## Calculated maximum zone-centre phonon frequency without LO shift and volume per atom of crystals of three elements

We calculate the maximum zone-centre phonon frequency without LO shift and volume per atom of 11 crystals of three elements with PET-OMat-S, using UPET 0.3.1, and collect the values in the table below. The mean atomic mass in the table is not a result of the calculations but follows from the formula.

| crystal | max. phonon at Γ, no LO shift (cm⁻¹) | mean atomic mass (u) | volume per atom (Å³) |
|---|---|---|---|
| MnNiSb (half-Heusler) | 224.85 | 78.46 | 17.24 |
| Zr3Ta3Sb4 (Amm2) | 220.58 | 130.36 | 21.48 |
| YTiS3 (cubic perovskite) | 444.93 | 46.59 | 20.38 |
| BaFe2As2 (I4/mmm) | 290.74 | 79.77 | 20.14 |
| Ga6CoCu (P-6m2) | 194.96 | 67.60 | 16.04 |
| MgInAg2 (Heusler) | 186.93 | 88.72 | 19.24 |
| Mo2SiC (R-3m) | 612.20 | 58.00 | 12.93 |
| MoSe2O9 (P-3m1) | 862.74 | 33.16 | 12.56 |
| CaTa2O6 (P4_2/mnm) | 840.59 | 55.33 | 12.90 |
| Hg7Te5Se2 (R3m) | 150.55 | 157.15 | 35.18 |
| Ti3MoSi4 (Pm) | 445.89 | 43.99 | 14.65 |

On the whole, the maximum zone-centre phonon frequency without LO shift falls as the mean atomic mass rises, with some exceptions. BaFe2As2 and Ga6CoCu go against this tendency: BaFe2As2 has the higher mean atomic mass (79.77 u against 67.60 u), yet its maximum zone-centre phonon frequency without LO shift is higher (290.74 cm⁻¹ against 194.96 cm⁻¹). The maximum zone-centre phonon frequency without LO shift is highest for MoSe2O9, at 862.74 cm⁻¹, and lowest for Hg7Te5Se2, at 150.55 cm⁻¹. Averaged over the 3 crystals that contain molybdenum, the maximum zone-centre phonon frequency without LO shift is 640.28 cm⁻¹, compared with 319.27 cm⁻¹ for the rest.